**Density of states near the Fermi level, work function, surface energy and mean nearest-neighbour distance of films that contain nickel, calculated values**

I computed the density of states near the Fermi level, work function, surface energy and mean nearest-neighbour distance for 14 films that contain nickel with LDA, using VASP, and collect the results in the following table.

\begin{tabular}{lrrrrrr}
\hline
crystal & crystal structure & film & DOS within 0.2 eV of the Fermi level (states/eV per atom) & work function (eV) & surface energy (J/m²) & mean nearest-neighbour distance (Å) \\
\hline
NiRu(100) & C2/m & 16.7 Å & 1.23 & 5.34 & 2.8 & 2.50 \\
VNi2(001) & Immm & 14.8 Å & 1.04 & 5.26 & 3.3 & 2.45 \\
Fe2CoNi(110) & P4/mmm & 6.0 Å & 1.04 & 5.26 & 2.5 & 2.35 \\
NiSi(100) & Pnma & 5.0 Å & 0.70 & 5.08 & 2.5 & 2.24 \\
NiIr2Si6(100) & Immm & 3.9 Å & 0.54 & 5.02 & 1.7 & 2.31 \\
NiCu(001) & C2/m & 12.6 Å & 1.15 & 4.96 & 2.4 & 2.41 \\
InNiCu(11-20) & P3m1 & 8.4 Å & 0.54 & 4.74 & 1.3 & 2.49 \\
ZrNiGe2(100) & Pmn2\_1 & 3.9 Å & 0.61 & 4.73 & 1.5 & 2.47 \\
Al6NiRu(11-20) & P-6m2 & 10.4 Å & 0.31 & 4.68 & 1.4 & 2.43 \\
NiSnSb2(11-20) & R3m & 8.3 Å & 0.51 & 4.67 & 0.2 & 2.54 \\
NiSi2(111) & fluorite & 9.3 Å & 0.32 & 4.64 & 1.3 & 2.29 \\
ZnGaNiBi(11-20) & P3m1 & 4.1 Å & 0.67 & 4.53 & 0.9 & 2.38 \\
AlNi(10-11) & P6/mmm & 10.5 Å & 0.53 & 4.49 & 2.6 & 2.36 \\
Al3Ni2(0001) & P-3m1 & 9.8 Å & 0.25 & 4.24 & 1.9 & 2.38 \\
\hline
\end{tabular}

The density of states near the Fermi level ranges from 0.25 states/eV per atom for Al3Ni2(0001) up to 1.23 states/eV per atom for NiRu(100). In most cases, the crystal with the larger work function also has the higher density of states near the Fermi level.

I note an exception in Al6NiRu(11-20) and ZnGaNiBi(11-20): Al6NiRu(11-20) has the larger work function (4.68 eV, against 4.53 eV for ZnGaNiBi(11-20)), while its density of states near the Fermi level of 0.31 states/eV per atom is lower than the 0.67 states/eV per atom of ZnGaNiBi(11-20). The mean density of states near the Fermi level is 0.36 states/eV per atom among the 3 crystals that contain aluminium and 0.76 states/eV per atom among the others.